Crystals of space group C2/m, calculated minimum optical phonon frequency, Young's modulus, mean nearest-neighbour distance and bulk modulus

For 16 crystals of space group C2/m, minimum optical phonon frequency, Young's modulus, mean nearest-neighbour distance and bulk modulus were calculated with MACE-MPA-0, using MACE 0.3.16.

| crystal | min. optical phonon at Γ (cm⁻¹) | Young's modulus (GPa) | mean nearest-neighbour distance (Å) | bulk modulus (GPa) |
|---|---|---|---|---|
| LiAg3I4 | 16.90 | 24.78 | 3.04 | 27 |
| ZnTl2SiS4 | 36.64 | 35.19 | 2.51 | 27 |
| TlBiTeSe | 31.86 | 37.74 | 3.12 | 29 |
| Bi4PBrO4 | -57.17 | 51.67 | 2.41 | 40 |
| AlInSe3 | -41.87 | 45.87 | 2.58 | 46 |
| BaWP2O8 | 37.73 | 68.39 | 1.69 | 55 |
| In3Cu5O4 | -54.96 | 17.89 | 2.00 | 58 |
| Cr2NiTe4 | 63.42 | 65.74 | 2.70 | 60 |
| In2Ni3Bi2 | 53.52 | 69.85 | 2.66 | 62 |
| Cd2Ni3Sn2 | 57.31 | 76.88 | 2.59 | 82 |
| Li2ZnGeO4 | 136.50 | 120.55 | 1.99 | 109 |
| HfTiZn2O6 | -209.20 | 183.25 | 1.96 | 136 |
| Ni3Pd2 | 103.91 | 168.96 | 2.55 | 179 |
| Fe2Ni3 | 145.04 | 214.42 | 2.48 | 183 |
| Zr2Ta3C5 | 101.49 | 534.75 | 2.25 | 335 |
| HfTa3C4 | 98.98 | 563.75 | 2.24 | 358 |

Crystals with a higher Young's modulus mostly have a higher bulk modulus as well. An exception: TlBiTeSe has a higher Young's modulus than In3Cu5O4 (37.74 GPa against 17.89 GPa), while its bulk modulus is lower (29 GPa against 58 GPa). Imaginary phonon frequencies appear in the table with a minus sign. Their presence means the structure cannot be stable in this form.